Minimum direct gaps of crystals of space group P6_3/mmc

We calculated the minimum direct gaps of 11 crystals of space group P6_3/mmc with r2SCAN, using VASP. The table collects the results. Before these calculations, the structures had been relaxed with PBE. The mean atomic mass is read off the formula. It is not an output of the calculations.

```
crystal   mean atomic mass (u)  minimum direct gap (eV)
NaLiO                       15                     3.55
CaClF                       32                     6.20
Li3Sb                       36                     2.35
Na2MgSn                     47                     0.44
Zn2In2O5                    49                     1.16
GaAgO2                      52                     2.11
NaLiTe2                     71                     0.20
KLiTe2                      75                     0.31
BaHfS3                      82                     0.49
RbLiTe2                     87                     0.26
CsLiTe2                     99                     0.28
```

Crystals with a larger minimum direct gap mostly have a lower mean atomic mass. Compare GaAgO2 and Na2MgSn. The minimum direct gap of GaAgO2 is larger, 2.11 eV against 0.44 eV, but its mean atomic mass is higher: 52 u against 47 u. The minimum direct gap ranges from 0.20 eV for NaLiTe2 up to 6.20 eV for CaClF. NaLiTe2 0.20 eV, KLiTe2 0.31 eV, RbLiTe2 0.26 eV, CsLiTe2 0.28 eV. Going down the group, the minimum direct gap does not move in one direction throughout.